Refractive index, static permittivity and Debye temperature across crystals that contain germanium

Each row is one of 12 crystals that contain germanium, with its calculated refractive index, static permittivity and Debye temperature. The method was PBEsol, and the program was VASP.

| crystal | long-wavelength refractive index | static relative permittivity | elastic Debye temperature (K) |
|---|---|---|---|
| HfSi4GeN8 (F-43m) | 2.53 | 14 | 765.68 |
| Si3Ge2SnN8 (C2) | 2.33 | 12 | 675.61 |
| TiGe2SnO8 (Cmmm) | 2.28 | 23 | 669.11 |
| ZrSiGeSnO8 (Pm) | 2.13 | 18 | 666.87 |
| SiGeSn2O8 (Cmmm) | 2.09 | 13 | 658.45 |
| ZrGe2SnO8 (Cmmm) | 2.18 | 18 | 620.28 |
| HfGe2SnO8 (Cmmm) | 2.15 | 16 | 583.46 |
| Si9Ge (I-4) | 3.70 | 14 | 577.78 |
| CaMgGe2O6 (R-3) | 1.81 | 9 | 561.72 |
| ZrHfGe2O8 (I-4m2) | 2.10 | 14 | 543.18 |
| YScSiGeO7 (P1) | 1.89 | 11 | 511.51 |
| Ge2N2O (Cmc2_1) | 2.03 | 8 | 500.16 |

Where the refractive index is higher, the Debye temperature is mostly higher too. Compare Si9Ge with ZrSiGeSnO8. The refractive index is 3.70 for Si9Ge and 2.13 for ZrSiGeSnO8. The Debye temperature is 577.78 K and 666.87 K. So Si9Ge has the higher refractive index and yet the lower Debye temperature. HfGe2SnO8 and SiGeSn2O8 likewise go against the tendency. With 2.15, HfGe2SnO8 has the higher refractive index of the two. SiGeSn2O8 has 2.09. Yet the Debye temperature of HfGe2SnO8, 583.46 K, is lower than that of SiGeSn2O8, 658.45 K.